**Crystals of space group Pm-3m: density of states near the Fermi level, mean nearest-neighbour distance and density**

For 7 crystals of space group Pm-3m, the density of states near the Fermi level, mean nearest-neighbour distance and density were calculated with vdW-DF-cx, using SIESTA 5.4.2. The results are given in the following table. The column for mean atomic mass is obtained from the formula of each crystal and not from the calculations.

| crystal | DOS within 0.2 eV of the Fermi level (states/eV per atom) | mean nearest-neighbour distance (Å) | mean atomic mass (u) | density (g/cm³) |
|---|---|---|---|---|
| Te | 0.6 | 3.19 | 128 | 6.5 |
| Sn | 0.6 | 3.07 | 119 | 6.8 |
| Se | 0.5 | 2.84 | 79 | 5.7 |
| Ca3TlN | 0.7 | 2.64 | 68 | 4.8 |
| S | 0.5 | 2.57 | 32 | 3.1 |
| Si | 0.4 | 2.54 | 28 | 2.8 |
| Cr3GaO | 0.9 | 2.06 | 48 | 7.3 |

The largest mean nearest-neighbour distance in the table is that of Te, at 3.19 Å, and the smallest is that of Cr3GaO, at 2.06 Å. In general, the mean nearest-neighbour distance is larger where the mean atomic mass is higher. An exception is found in Cr3GaO and S: the mean atomic mass of Cr3GaO is higher (48 u against 32 u), but its mean nearest-neighbour distance of 2.06 Å is smaller than the 2.57 Å of S.